For 10 crystals with the bcc structure, the density and volume per atom were calculated at the SevenNet-l3i5 level in SevenNet 0.13.0. The results are tabulated below.

```
crystal  density (g/cm³)  volume per atom (Å³)
Ni                 8.972                  10.9
Co                 8.907                  11.0
Cu                 8.898                  11.9
Ru                12.137                  13.8
Pt                20.320                  15.9
Al                 2.685                  16.7
Ti                 4.627                  17.2
Nb                 8.425                  18.3
Na                 1.040                  36.7
La                 6.153                  37.5
```

A larger volume per atom mostly went together with a lower density. The trend did not hold for Pt compared with Co. Although Pt had the larger volume per atom (15.9 Å³ versus 11.0 Å³), its density (20.320 g/cm³) was higher than that of Co (8.907 g/cm³). Mean atomic masses were 195 u for Pt and 59 u for Co. Because density is mean atomic mass divided by volume per atom, these heavier atoms made Pt the denser crystal despite its larger volume per atom. The upper end of the volume per atom range was 37.5 Å³, for La. The lower end was 10.9 Å³, for Ni.